Crystals of space group P3m1: calculated mean nearest-neighbour distance and formation energy

Listed below are 8 crystals of space group P3m1 together with their mean nearest-neighbour distance and formation energy, as calculated with PBE in VASP. The mean atomic mass is not a result of the calculations. It follows directly from the chemical formula.

| crystal | mean nearest-neighbour distance (Å) | formation energy (eV/atom) | mean atomic mass (u) |
|---|---|---|---|
| AlGa2InSb4 | 2.72 | -0.1223 | 96 |
| TaNbAsP | 2.56 | -0.7975 | 95 |
| Mg2Hg4SeS5 | 2.55 | -0.5273 | 91 |
| Mg2Cd4TeS5 | 2.54 | -0.7956 | 66 |
| Si11Ge | 2.37 | 0.0083 | 32 |
| La2YScO6 | 2.29 | -3.3781 | 51 |
| Ti2CrMo5N8 | 2.13 | -0.6723 | 46 |
| HfTiSn2O8 | 1.88 | -2.2354 | 49 |

As a rule, crystals with a larger mean nearest-neighbour distance also tend to have a higher mean atomic mass, though the tendency is not strict. A counterexample is provided by Si11Ge and HfTiSn2O8. With a mean nearest-neighbour distance of 2.37 Å, Si11Ge lies above HfTiSn2O8 at 1.88 Å, but its mean atomic mass, at 32 u, is lower than the 49 u found for HfTiSn2O8.